With PBEsol in the unnamed code, the maximum gap near the Fermi level, maximum atomic spin moment and change in volume per atom were calculated for 9 point defects in crystals that contain oxygen. The table collects the results.

| crystal | crystal structure | defect | max. gap near the Fermi level (eV) | max. spin moment of an atom (μB) | change in volume (%) |
|---|---|---|---|---|---|
| ScAlBi2O6 | R3 | Ge-doped, cell of 30 atoms | 1.453 | 0.2 | -1.2 |
| Y2ZnNiO6 | R-3 | Al-doped, cell of 40 atoms | 0.837 | 0.3 | -1.0 |
| AlGa3O6 | R3 | Zn-doped, cell of 40 atoms | 3.103 | 0.1 | 0.4 |
| SnO2 | P4_2/mnm | N-doped, cell of 48 atoms | 0.888 | 0.7 | 0.5 |
| GaInO3 | R3c | 12.5% Zn | 1.584 | 0.1 | 0.7 |
| AlGaO3 | R32 | Zn-doped, cell of 40 atoms | 3.634 | 0.1 | 1.2 |
| LiNbO3 | R3c | 12.5% K | 2.195 | 0.7 | 4.0 |
| Li2O | antifluorite | P-doped, cell of 48 atoms | 3.056 | 0.4 | 6.2 |
| SiO2 | rutile | 25% Na | 3.989 | 0.6 | 25.4 |

Sorting by change in volume per atom brings out a trend: the maximum gap near the Fermi level is mostly larger where the change in volume per atom is larger, even if not in every case. One exception is GaInO3 with 12.5% Zn: its change in volume per atom is larger than that of Zn-doped AlGa3O6 (0.7 % against 0.4 %), yet its maximum gap near the Fermi level is smaller, at 1.584 eV against 3.103 eV. At the top end of the change in volume per atom range stands SiO2 with 25% Na with 25.4 %. The bottom end is Ge-doped ScAlBi2O6 with -1.2 %.